### Point defects in crystals that contain boron, calculated change in volume per atom and substitution energy

For 12 point defects in crystals that contain boron, the change in volume per atom and substitution energy were computed at the SevenNet-0 level in SevenNet 0.13.0 and are listed here.

| crystal | crystal structure | defect | change in volume (%) | substitution energy (eV) |
|---|---|---|---|---|
| AlBSb2 | R3m | Si-doped, cell of 28 atoms | 3.465 | −0.7 |
| BN | wurtzite | O-doped, cell of 36 atoms | −0.550 | −1.2 |
| TiCrB4 | P6/mmm | Hf-doped, cell of 24 atoms | 2.464 | 0.5 |
| B4P3N | P-43m | Se-doped, cell of 32 atoms | 1.083 | 1.2 |
| AlBO3 | R-3c | Hg-doped, cell of 40 atoms | 6.508 | 7.9 |
| Cr2AlB2 | Cmmm | Cd-doped, +1% biaxial strain in the (100) plane, cell of 25 atoms | 1.086 | 2.4 |
| Hf4BC3 | Pm-3m | N-doped, cell of 32 atoms | −1.312 | −3.8 |
| AlB2N3 | Imm2 | C-doped, cell of 30 atoms | 0.159 | 3.5 |
| BPO4 | I-4 | Si-doped, cell of 30 atoms | 2.845 | 0.4 |
| TiB | Pnma | Hf-doped, cell of 32 atoms | 1.357 | 0.5 |
| Al5BP2N4 | P3m1 | As-doped, cell of 48 atoms | 0.605 | 0.7 |
| FeCo3B2 | Fmm2 | Cu-doped, cell of 36 atoms | 0.899 | 0.7 |

- The change in volume per atom did not follow the substitution energy in any clear way here.
- Hg-doped AlBO3 came out with the largest change in volume per atom, 6.508 %, while N-doped Hf4BC3 had the smallest change in volume per atom, −1.312 %.
- Averaged over the 4 crystals that contain nitrogen, the change in volume per atom was 0.324 %. For the remaining crystals the mean was 2.164 %.

The energies listed are for neutral defects, taking the pure elements as the source and sink of atoms.